I computed the mean nearest-neighbour distance, minimum direct gap and electron affinity of 11 films with (110) faces that contain tellurium at the PBEsol level with GPAW 26.7.0, and the table below summarizes the values.

| crystal | crystal structure | film | mean nearest-neighbour distance (Å) | minimum direct gap (eV) | electron affinity (eV) |
|---|---|---|---|---|---|
| InCuTe2(110) | I-42d | 6.6 Å | 2.5693 | 0.702 | 4.6 |
| BaPbTe2(110) | – | 10 Å, Pb at the surface | 3.1968 | 0.874 | 4.6 |
| SiTe2(110) | I-42d | 15.5 Å | 2.4791 | 0.995 | 4.5 |
| Cd2TeSe(110) | Pmn2_1 | 8.0 Å | 2.5855 | 1.068 | 4.4 |
| Cd3Te2Se(110) | – | 14 Å, Se at the surface | 2.6991 | 0.992 | 4.4 |
| Ga2Cu2Te3S(110) | – | 8 Å, S at the surface | 2.4095 | 1.004 | 4.1 |
| GaCuTe2(110) | I-42d | 8.5 Å | 2.5311 | 1.096 | 3.9 |
| MgTe2(110) | Pa-3 | 7.4 Å | 2.7880 | 0.934 | 3.9 |
| AlCuTe2(110) | I-42d | 4.2 Å | 2.5415 | 1.802 | 3.7 |
| ZnTe(110) | zinc blende | 4.3 Å | 2.5519 | 2.362 | 3.0 |
| SrTe(110) | rock salt | 18.7 Å | 3.2555 | 1.425 | 2.8 |

Crystals with a larger minimum direct gap tend to have a smaller electron affinity, although the trend is not without exceptions. The tendency does not hold for Cd2TeSe(110) and MgTe2(110). The minimum direct gap of Cd2TeSe(110) is larger (1.068 eV, against 0.934 eV for MgTe2(110)). Its electron affinity is larger (4.4 eV, against 3.9 eV).